This brief covers 9 crystals that contain silver. The longitudinal speed of sound, shear modulus and Poisson's ratio in the table come from my LDA calculations in SIESTA.

| crystal | structure | longitudinal speed of sound (km/s) | shear modulus (GPa) | Poisson's ratio |
|---|---|---|---|---|
| NaAl2AgSe4 | I-4 | 3.929 | 10.9 | 0.4005 |
| Ag3Pd | P-6m2 | 4.408 | 48.5 | 0.3611 |
| CaAg2GeO4 | I-42m | 4.681 | 10.3 | 0.4537 |
| InAgSe2 | R-3m | 4.006 | 27.5 | 0.3468 |
| Zn2AlAgS4 | I-42m | 5.330 | 27.1 | 0.3507 |
| GaInAg2Te4 | I-4 | 3.551 | 16.8 | 0.3627 |
| AlAgTe2 | I-42d | 3.853 | 18.4 | 0.3569 |
| ZrAg | P4/nmm | 4.943 | 58.3 | 0.3131 |
| LiAlAg2 | Heusler | 4.779 | 43.5 | 0.3166 |

The highest shear modulus in the table belongs to ZrAg, at 58.3 GPa, and the lowest to CaAg2GeO4, at 10.3 GPa. On the whole, a higher Poisson's ratio mostly comes with a lower shear modulus here.

Compare Ag3Pd with InAgSe2: Ag3Pd has the higher Poisson's ratio (0.3611 versus 0.3468), but a shear modulus (48.5 GPa) that is higher than that of InAgSe2 (27.5 GPa). For Ag3Pd and AlAgTe2, a near match in Poisson's ratio (0.3611, 0.3569) comes with a clear gap in shear modulus (48.5 GPa, 18.4 GPa).

I cannot tell from these calculations whether all the crystals listed can be made. Some of them exist only on paper.